# Computed minimum direct gap, effective electron mass and effective hole mass for crystals that contain silver

This table covers 16 crystals that contain silver. For each it gives minimum direct gap, effective electron mass and effective hole mass, as calculated with PBE using FLEUR.

```
crystal            structure  minimum direct gap (eV)  electron mass (mₑ)  hole mass (mₑ)
TaNbAg2O6                 R3                     2.12               0.850            1.83
TaNbAg2O6                R-3                     1.64               0.457            1.74
TaAgO3      cubic perovskite                     2.27               0.333            1.69
AgBiO2                  R-3m                     2.05               0.443            1.56
YAgO2                   R-3m                     2.17               0.311            1.22
RbAgIBr                  R3m                     2.17               0.282            0.89
NaAgIBr                  R3m                     1.99               0.248            0.87
Ag3AuCl4               P-43m                     0.73               0.245            0.75
Ag2ClF                P4/mmm                     2.19               0.327            0.69
Sr2InAgO4             P4/mmm                     1.61               0.302            0.65
SrAgSeCl              P4/nmm                     1.08               0.225            0.65
Ag2HBr                P4/nmm                     1.25               0.526            0.57
SrAgSeBr              P4/nmm                     0.72               0.186            0.55
NaLi4Ag3S4             P-43m                     1.06               0.199            0.48
AlAgTe2                I-42d                     1.03               0.103            0.25
InAgPCl                 P3m1                     0.83               0.106            0.20
```

A larger effective hole mass goes with a larger effective electron mass in most cases here. This does not hold for RbAgIBr and Ag2HBr. RbAgIBr has the larger effective hole mass of the two, 0.89 mₑ against 0.57 mₑ. Its effective electron mass of 0.282 mₑ is smaller than the 0.526 mₑ of Ag2HBr. Of these crystals, 3 contain tantalum. Their mean effective hole mass is 1.75 mₑ, against 0.72 mₑ for the others.